Computed densities across crystals of space group P6_3/mmc

The table lists densities for 10 crystals of space group P6_3/mmc, calculated with LDA in VASP. The atomic mass column needs no calculation. Each value derives from the formula. Densities from LDA tend to be slightly high, because the method usually gives slightly smaller volumes than measured.

| crystal | density (g/cm³) | mean atomic mass (u) |
|---|---|---|
| CdS | 5.3 | 72 |
| ScHO2 | 3.3 | 19 |
| AlP | 2.5 | 29 |
| Li | 0.6 | 7 |
| BaS | 3.7 | 85 |
| Os | 22.9 | 190 |
| Tl | 12.5 | 204 |
| Rh | 12.9 | 103 |
| Rb | 1.8 | 85 |
| Mo | 10.4 | 96 |

- Across the table, mean atomic masses and densities mostly rise together.
- Exceptions exist, among them Rb and ScHO2. The mean atomic mass of Rb is higher (85 u versus 19 u), while its density is lower (1.8 g/cm³ versus 3.3 g/cm³).
- Rb has the heavier atoms but is still less dense than ScHO2. Its atoms take up more room, 79.8 Å³ against 9.7 Å³. Density is mean atomic mass over volume per atom, so the larger volume accounts for the difference.